Listed here are 6 films that contain barium with their electron affinity, band gap and ionisation energy, as calculated with RPBE in VASP 6.6.1. The structures used here had been relaxed beforehand with PBEsol, not with the method of the calculations themselves.

```
crystal         crystal structure    film  electron affinity (eV)  band gap (eV)  ionisation energy (eV)
BaIF(100)                  P4/nmm   9.2 Å                    1.48          3.631                     5.1
BaSeS3(001)                P2_1/m  13.6 Å                    3.63          1.199                     4.8
Ba2LaTaO6(010)               C2/m  12.1 Å                    2.44          2.317                     4.8
BaSiN2(001)                  Cmce  11.3 Å                    1.19          1.916                     3.1
BaCa2As2(100)              Cmc2_1   9.3 Å                    2.39          0.550                     2.9
BaNaBi(10-10)               P-62m  22.3 Å                    2.21          0.361                     2.6
```

Knowing the electron affinity of a crystal in this table tells little about its band gap. The largest electron affinity in the table belongs to BaSeS3(001) (3.63 eV), the smallest to BaSiN2(001) (1.19 eV).